The table below lists the calculated density of states near the Fermi level and distance to the site's neighbours of 9 point defects in crystals that contain tin. All values were obtained with r2SCAN in the unnamed code.

```
crystal     crystal structure                      defect  DOS within 0.4 eV of the Fermi level (states/eV per atom)  mean distance to neighbours (Å)
TaSn2                  I4/mcm  Al-doped, cell of 24 atoms                                                        0.5                            3.372
Au5Sn                     R32   Y-doped, cell of 24 atoms                                                        0.3                            2.987
SnAs                rock salt                    6.25% Sb                                                        0.3                            2.973
AuSn                NiAs type                    6.25% Ag                                                        0.3                            2.869
SiGe4Sn2Pb                 Pm                    12.5% Bi                                                        0.2                            2.759
CuSn                NiAs type  Au-doped, cell of 32 atoms                                                        0.3                            2.750
Si7Sn5                     Cm                    14.3% As                                                        0.2                            2.694
SiGeSn                   P3m1  Tl-doped, cell of 24 atoms                                                        0.1                            2.623
Si2Ge7Sn                  R3m                      25% Ga                                                        0.1                            2.468
```

There is a broad tendency for the distance to the site's neighbours to be larger in crystals whose density of states near the Fermi level is higher. An exception is Au-doped CuSn: its density of states near the Fermi level is higher than that of SiGe4Sn2Pb with 12.5% Bi (0.3 states/eV per atom against 0.2 states/eV per atom), yet its distance to the site's neighbours is smaller (2.750 Å against 2.759 Å). Of the entries, 4 crystals contain silicon, and their mean distance to the site's neighbours is 2.636 Å, whereas the remaining crystals average 2.990 Å.